# Band gap, surface energy and density of states near the Fermi level for films with (11-20) faces that contain scandium

The values in the table are not measured but calculated: band gap, surface energy and density of states near the Fermi level for 10 films with (11-20) faces that contain scandium, obtained with PBEsol in GPAW 26.7.0.

```
crystal,crystal structure,film,band gap (eV),surface energy (J/m²),DOS within 0.2 eV of the Fermi level (states/eV per atom)
Sc2V(11-20),P-6m2,4.7 Å,0.00,1.50,1.517
ScTaC2(11-20),R-3m,4.8 Å,0.00,3.63,0.484
YSc(11-20),WC type,3.4 Å,0.00,1.27,3.129
ScAl2P3(11-20),P-6m2,7.2 Å,0.00,1.09,0.301
YSc2(11-20),R-3m,5.0 Å,0.00,1.26,2.152
LuScPCl(11-20),R3m,5.7 Å,0.00,1.14,0.655
ScHfSi(11-20),P6_3/mmc,9.3 Å,0.00,1.50,1.167
ScNbC2(11-20),R-3m,4.8 Å,0.00,3.43,0.491
ScAuSi(11-20),P-6m2,6.3 Å,0.00,1.65,0.533
ScB2(11-20),P6/mmm,4.7 Å,0.00,3.35,0.672
```

Of the crystals in the table, ScTaC2(11-20) has the highest surface energy, 3.63 J/m², and ScAl2P3(11-20) the lowest, 1.09 J/m². Knowing the surface energy of a crystal here tells us little about its density of states near the Fermi level.